**Calculated transverse speed of sound, elastic constant C33 and Young's modulus of crystals of space group P4/mmm that contain iridium**

The table below lists the transverse speed of sound, elastic constant C33 and Young's modulus of 9 crystals of space group P4/mmm that contain iridium, all calculated with MACE-MPA-0 in MACE.

```json
[
  {"crystal": "CuIr", "transverse speed of sound (km/s)": 2.03, "C33 (GPa)": 219.1, "Young's modulus (GPa)": 178.76},
  {"crystal": "Al6RhIr5", "transverse speed of sound (km/s)": 2.96, "C33 (GPa)": 357.1, "Young's modulus (GPa)": 286.87},
  {"crystal": "TaAlIr2", "transverse speed of sound (km/s)": 2.75, "C33 (GPa)": 388.8, "Young's modulus (GPa)": 324.29},
  {"crystal": "HfIr", "transverse speed of sound (km/s)": 1.50, "C33 (GPa)": 284.0, "Young's modulus (GPa)": 110.90},
  {"crystal": "Ni3IrSi8", "transverse speed of sound (km/s)": 2.80, "C33 (GPa)": 226.2, "Young's modulus (GPa)": 126.20},
  {"crystal": "Co2NiIr", "transverse speed of sound (km/s)": 3.18, "C33 (GPa)": 356.4, "Young's modulus (GPa)": 324.26},
  {"crystal": "AlGaIr2", "transverse speed of sound (km/s)": 2.37, "C33 (GPa)": 329.1, "Young's modulus (GPa)": 218.10},
  {"crystal": "TiTaIr2", "transverse speed of sound (km/s)": 2.38, "C33 (GPa)": 423.2, "Young's modulus (GPa)": 250.51},
  {"crystal": "Sc2PtIr", "transverse speed of sound (km/s)": 2.04, "C33 (GPa)": 178.6, "Young's modulus (GPa)": 129.57}
]
```

As a rule, though not without exceptions, a higher Young's modulus goes together with a higher transverse speed of sound in this table. One exception is AlGaIr2 compared with Ni3IrSi8. Its Young's modulus of 218.10 GPa exceeds the 126.20 GPa of Ni3IrSi8, while its transverse speed of sound of 2.37 km/s is lower than the 2.80 km/s of Ni3IrSi8. The transverse speed of sound is highest for Co2NiIr, at 3.18 km/s, and lowest for HfIr, at 1.50 km/s.